**Calculated mean nearest-neighbour distance, electron affinity and ionisation energy of films that contain gallium**

For 8 films that contain gallium, the mean nearest-neighbour distance, electron affinity and ionisation energy come from calculations with r2SCAN+D3(BJ) in the unnamed plane-wave code. The table collects them.

| crystal | crystal structure | film | mean nearest-neighbour distance (Å) | electron affinity (eV) | ionisation energy (eV) |
|---|---|---|---|---|---|
| Ga2SiGeO7(010) | Cm | 8.1 Å | 1.7269 | 4.829 | 7.749 |
| Al2GaAsP2(010) | Imm2 | 9.8 Å | 2.3544 | 4.472 | 5.637 |
| GaInP2(11-20) | P3m1 | 6.0 Å | 2.3780 | 4.385 | 5.735 |
| AlGaInAs3(010) | Imm2 | 8.3 Å | 2.4668 | 3.949 | 5.238 |
| Al3GaO6(11-20) | R-3 | 9.8 Å | 1.8029 | 3.721 | 8.002 |
| GaAlP2(110) | I-42d | 3.9 Å | 2.2783 | 3.688 | 6.054 |
| Ga2O3(100) | Pbcn | 7.4 Å | 1.8858 | 3.625 | 6.756 |
| Sc4AlGaN6(010) | C2/m | 9.2 Å | 2.0523 | 2.168 | 3.508 |

At the top of the range in mean nearest-neighbour distance is AlGaInAs3(010), with 2.4668 Å. At the bottom is Ga2SiGeO7(010), with 1.7269 Å. The ionisation energy and the mean nearest-neighbour distance tend to move in opposite directions. A higher ionisation energy usually comes with a smaller mean nearest-neighbour distance. GaInP2(11-20) and Sc4AlGaN6(010) break the tendency. With 5.735 eV, GaInP2(11-20) has a higher ionisation energy than Sc4AlGaN6(010), which has 3.508 eV. Yet the mean nearest-neighbour distance of GaInP2(11-20), 2.3780 Å, is larger than that of Sc4AlGaN6(010), 2.0523 Å.